**Computed mean nearest-neighbour distance and density of crystals that contain platinum**

Below are 7 crystals that contain platinum with their mean nearest-neighbour distance and density. Each value was calculated in the unnamed plane-wave code with r2SCAN.

| crystal | mean nearest-neighbour distance (Å) | density (g/cm³) |
|---|---|---|
| ZnCdPt2 (P4/mmm) | 2.696 | 15.163 |
| Ca2TiPtO6 (I4/m) | 2.039 | 6.099 |
| YPt3 (Cu3Au type) | 2.896 | 16.293 |
| LaPtSb (P-6m2) | 2.888 | 9.851 |
| FeCoPt2 (F-43m) | 2.630 | 14.972 |
| Pt3Ir (P4/mmm) | 2.734 | 21.474 |
| Al3NiPtRu (P4mm) | 2.544 | 9.185 |

The highest density belongs to Pt3Ir (21.474 g/cm³). The lowest density belongs to Ca2TiPtO6 (6.099 g/cm³). Crystals with a larger mean nearest-neighbour distance mostly have a higher density as well. There are exceptions.

Compare LaPtSb and ZnCdPt2. LaPtSb has the larger mean nearest-neighbour distance, 2.888 Å against 2.696 Å. But its density is lower, 9.851 g/cm³ against 15.163 g/cm³. YPt3 and LaPtSb have nearly the same mean nearest-neighbour distance (2.896 Å and 2.888 Å). Their density differs clearly: 16.293 g/cm³ against 9.851 g/cm³.